Computed density of states near the Fermi level and work function of films that contain rhodium

The table below collects the density of states near the Fermi level and work function of 11 films that contain rhodium, all of which were calculated at the r2SCAN level with the unnamed plane-wave code. Structural relaxation preceded the calculations and was performed with PBEsol.

| crystal | crystal structure | film | DOS within 0.2 eV of the Fermi level (states/eV per atom) | work function (eV) |
|---|---|---|---|---|
| MnCoRhSi(110) | – | 8 Å, Rh at the surface | 0.413 | 4.6 |
| BaSrRh4Ge4(010) | C2/m | 8.4 Å | 0.507 | 3.9 |
| Rh7Ge2Pb5(10-10) | – | 11 Å, Ge at the surface | 0.529 | 4.2 |
| RhPb(10-10) | – | 11 Å, Pb at the surface | 0.554 | 4.1 |
| NiRhAs(100) | P4/nmm | 7.1 Å | 0.564 | 4.8 |
| Rh2Sn(010) | Pnma | 6.3 Å | 0.924 | 4.6 |
| CoRh(001) | – | 8 Å, Co at the surface | 1.091 | 4.6 |
| CoNiRh2(001) | – | 8 Å, Ni at the surface | 1.099 | 4.7 |
| PtRh4(311) | – | 11 Å, Pt at the surface | 1.295 | 5.4 |
| Rh4Ru(311) | – | 11 Å, Ru at the surface | 1.466 | 4.7 |
| RhIr3(010) | C2/m | 6.8 Å | 1.487 | 4.7 |

At one end of the range of work functions stands PtRh4(311) with 5.4 eV, at the other BaSrRh4Ge4(010) with 3.9 eV. In most of these crystals a larger work function is matched by a higher density of states near the Fermi level, although this holds as a tendency rather than a rule. A counterexample is provided by MnCoRhSi(110), whose work function is larger than that of RhPb(10-10) (4.6 eV against 4.1 eV) while its density of states near the Fermi level is lower (0.413 states/eV per atom against 0.554 states/eV per atom).